## Calculated elastic constant C12 and elastic constant C13 of crystals that contain gallium

Below are 7 crystals that contain gallium with their elastic constant C12 and elastic constant C13. All values come from SG4 calculations run in VASP.

```
crystal,C12 (GPa),C13 (GPa)
Sc2GaCu (P4/mmm),28,75.04
Sc2GaAg (P4/mmm),30,75.81
Ga3CuP2Te2 (P-4m2),32,53.93
Ga3CuP2Se2 (P-4m2),35,60.87
Ga3CuP2S2 (P-4m2),38,67.62
GaAgHg2Te4 (I-42m),39,38.86
Zn2GaAgTe4 (I-42m),41,41.18
```

There is a general tendency for the elastic constant C12 to be lower in crystals where the elastic constant C13 is higher. The tendency does not hold for Ga3CuP2S2 and Ga3CuP2Te2. With an elastic constant C13 of 67.62 GPa against 53.93 GPa, Ga3CuP2S2 still has an elastic constant C12 of 38 GPa, which is higher than the 32 GPa of Ga3CuP2Te2. Replacing the element by the next one down its group lowers the elastic constant C12 every time: Ga3CuP2S2 38 GPa, Ga3CuP2Se2 35 GPa, Ga3CuP2Te2 32 GPa.